**Crystals of space group R-3c: volume per atom, minimum optical phonon frequency and density**

None of the values below were measured. The volume per atom, minimum optical phonon frequency and density of these 15 crystals of space group R-3c were calculated with PET-OMAD-S in UPET 0.3.1. The column for mean atomic mass is the exception here: it is read off the formula, not computed.

```
crystal  volume per atom (Å³)  min. optical phonon at Γ (cm⁻¹)  density (g/cm³)  mean atomic mass (u)
LiNO3                   9.465                              133            2.419                 13.79
MgCO3                   9.307                              212            3.009                 16.86
NaNO3                  12.486                               72            2.261                 17.00
AlBO3                   7.941                              268            3.588                 17.16
ZnCO3                   9.333                              142            4.462                 25.08
Sc2O3                  11.511                              200            3.979                 27.58
Ti2O3                  10.159                              186            4.699                 28.75
CdCO3                  11.434                               89            5.008                 34.48
NbAl5                  15.939                              155            3.956                 37.97
LaGaO3                 11.948                               93            7.133                 51.33
In2O3                  12.784                              121            7.212                 55.53
La2O3                  17.984                               99            6.017                 65.16
Sc2Se3                 23.563                               74            4.606                 65.37
LiTaSe3                21.901                             −184            6.442                 84.96
TlPbBr3                36.387                              −37            5.944                130.26
```

Looking at minimum optical phonon frequency alone, AlBO3 leads with 268 cm⁻¹, and LiTaSe3 trails with −184 cm⁻¹. As a rule, the volume per atom falls as the minimum optical phonon frequency rises in this table. Not every pair fits. With a minimum optical phonon frequency of 155 cm⁻¹, NbAl5 is ahead of CdCO3 at 89 cm⁻¹, but its volume per atom of 15.939 Å³ is larger than the 11.434 Å³ of CdCO3. On average, the minimum optical phonon frequency comes to 147 cm⁻¹ for the 11 crystals that contain oxygen, and to 2 cm⁻¹ for the rest. In the table below, a negative phonon frequency is the usual shorthand for an imaginary one, and an imaginary frequency means the structure is not stable in this form.